**Table of minimum direct gaps for crystals that contain titanium**

The table below lists the minimum direct gaps of 10 crystals that contain titanium, calculated with WC in SIESTA. All structures had been relaxed with PBEsol before these calculations were made. The mean atomic mass follows from the formula alone and is not computed.

| crystal | mean atomic mass (u) | minimum direct gap (eV) |
|---|---|---|
| TiO2 (I4_1/amd) | 26.6 | 2.40 |
| SrSc2TiO6 (Pmc2_1) | 32.1 | 2.38 |
| ZrTiO4 (Pc) | 33.8 | 2.93 |
| SrTiO3 (I4/m) | 36.7 | 2.92 |
| Sr2TiO4 (I4/mmm) | 41.0 | 2.11 |
| ZrTiS4 (P-4m2) | 44.6 | 0.26 |
| Zr2HfTiO8 (Pm) | 44.7 | 3.06 |
| HfTiO4 (P2/c) | 48.4 | 2.88 |
| HfTiO4 (P-4m2) | 48.4 | 2.42 |
| HfTiS4 (P2_1/m) | 59.1 | 0.59 |

The largest minimum direct gap in the table belongs to Zr2HfTiO8, with 3.06 eV. The smallest belongs to ZrTiS4, with 0.26 eV. The minimum direct gap and the mean atomic mass show no clear relation in this table.